## Table of c-axis product of resistivity and mean free path, c-axis Drude plasma energy, elastic constant C11 and formation energy for crystals of space group P3m1 that contain silver

The following table gives c-axis product of resistivity and mean free path, c-axis Drude plasma energy, elastic constant C11 and formation energy for 9 crystals of space group P3m1 that contain silver. Each value is a calculated one. The method is PBEsol, and the program is VASP.

| crystal | c-axis product of resistivity and mean free path (×10⁻¹⁶ Ω m²) | c-axis Drude plasma energy (eV) | C11 (GPa) | formation energy (eV/atom) |
|---|---|---|---|---|
| In3NiAg | 20.12 | 4.573 | 122 | -0.0847 |
| AgPdSnSb | 16.88 | 5.107 | 119 | -0.2645 |
| Al3CuAg | 13.71 | 5.672 | 152 | -0.0671 |
| InAg2Au | 13.17 | 7.313 | 134 | -0.0051 |
| TiCuAg | 12.37 | 3.659 | 173 | 0.0982 |
| AlCuAgIr | 11.63 | 5.799 | 283 | -0.1202 |
| CuAgRu | 10.44 | 4.936 | 313 | 0.3385 |
| CuAgRhIr | 10.37 | 5.300 | 387 | 0.1543 |
| GaCuAg | 9.15 | 8.281 | 151 | 0.0177 |

CuAgRhIr has the highest elastic constant C11 in the table, 387 GPa. AgPdSnSb has the lowest, 119 GPa. The c-axis product of resistivity and mean free path and the elastic constant C11 tend to move in opposite directions. A larger c-axis product of resistivity and mean free path usually goes with a lower elastic constant C11.

AlCuAgIr and GaCuAg go against this trend. AlCuAgIr has the larger c-axis product of resistivity and mean free path of the two, 11.63 ×10⁻¹⁶ Ω m² against 9.15 ×10⁻¹⁶ Ω m². Yet its elastic constant C11 is higher: 283 GPa against 151 GPa. Among these crystals, 6 contain copper. Their mean elastic constant C11 is 243 GPa. For the rest it is 125 GPa.

These calculations do not show whether all of these crystals can be made. Some exist only on paper.